## Calculated mean nearest-neighbour distance and density of states near the Fermi level of films that contain nickel

Listed below are 15 films that contain nickel and their mean nearest-neighbour distance and density of states near the Fermi level, each computed in SIESTA 5.4.2 with PBE.

```
crystal,crystal structure,film,mean nearest-neighbour distance (Å),DOS within 0.2 eV of the Fermi level (states/eV per atom)
NiRuGe2(110),P4/mmm,8.5 Å,2.5406,0.678
MnNi3(111),Cu3Au type,8.2 Å,2.4779,1.000
MnAlNi2(110),–,"8 Å, Mn at the surface",2.4383,0.624
Ni2Pd2Si2GeSn(010),–,"12 Å, Sn at the surface",2.4228,0.497
NiIrGe2(100),Pmn2_1,7.3 Å,2.4215,0.647
TlNi2SeS(101),–,"7 Å, Se at the surface",2.4045,1.208
Ni2Pd2Si3Sn(010),–,"11 Å, Sn at the surface",2.4034,0.420
NiGe(100),–,"8 Å, Ge at the surface",2.3920,0.530
Ni2Pd2PtSi2Ge(010),–,"12 Å, Pt at the surface",2.3847,0.501
CoNiSiGe(001),P2_1,4.6 Å,2.3654,0.787
TiNi4Si2Ge(100),–,"9 Å, Ti at the surface",2.3567,0.490
Ni2PtIrSi4(010),–,"12 Å, Ir at the surface",2.3282,0.376
Ni2SiGe(010),P2_1/m,8.5 Å,2.2996,0.449
NiSi(100),Pnma,5.1 Å,2.2939,0.741
Ni3S2(0001),R32,9.3 Å,2.2327,0.955
```

When the mean nearest-neighbour distance is compared with the density of states near the Fermi level across the table, no systematic trend emerges.